**Calculated density of states near the Fermi level, basal-plane phonon-limited resistivity at 300 K, electron–phonon coupling constant and mean nearest-neighbour distance for crystals that contain molybdenum**

This entry records density of states near the Fermi level, basal-plane phonon-limited resistivity at 300 K, electron–phonon coupling constant and mean nearest-neighbour distance for 14 crystals that contain molybdenum. None of the values are measured: each comes from a PBEsol calculation in the unnamed plane-wave code.

| crystal | structure | DOS within 0.2 eV of the Fermi level (states/eV per atom) | basal-plane phonon-limited resistivity at 300 K (μΩ cm) | electron–phonon coupling λ | mean nearest-neighbour distance (Å) |
|---|---|---|---|---|---|
| TaW2Mo | P4mm | 0.421 | 4.0 | 0.20 | 2.739 |
| TaNb2Mo3 | P4/mmm | 0.584 | 4.3 | 0.27 | 2.765 |
| Ta2VMo3 | P4/mmm | 0.672 | 5.0 | 0.29 | 2.711 |
| Ta3Mo2 | I4/mmm | 0.877 | 7.1 | 0.51 | 2.751 |
| Nb2Mo2CN3 | P3m1 | 0.259 | 12.0 | 0.35 | 2.166 |
| Mo3B2 | P4/mbm | 0.486 | 17.7 | 0.61 | 2.188 |
| V3Mo | P4/mmm | 1.431 | 18.6 | 1.01 | 2.598 |
| GaMo2C | P6_3/mmc | 0.557 | 20.5 | 0.72 | 2.261 |
| MoSb | WC type | 0.478 | 21.7 | 0.35 | 2.710 |
| Pt4Mo | I4/m | 0.905 | 23.4 | 0.30 | 2.730 |
| WMoN | R3m | 0.543 | 28.3 | 0.65 | 2.138 |
| Mo2AsN | P-6m2 | 0.550 | 36.2 | 0.68 | 2.280 |
| Mo2C | P-31m | 0.641 | 40.0 | 0.85 | 2.090 |
| WMoGe | R3m | 0.577 | 52.8 | 0.84 | 2.661 |

Where the electron–phonon coupling constant is larger, the basal-plane phonon-limited resistivity at 300 K is mostly higher as well, though not in every case. It does not hold for Mo3B2 against Pt4Mo: electron–phonon coupling constant 0.61 against 0.30, but basal-plane phonon-limited resistivity at 300 K 17.7 μΩ cm against 23.4 μΩ cm, so the basal-plane phonon-limited resistivity at 300 K of Mo3B2 is lower. The 4 crystals that contain tantalum have a mean basal-plane phonon-limited resistivity at 300 K of 5.1 μΩ cm, against 27.1 μΩ cm for the others.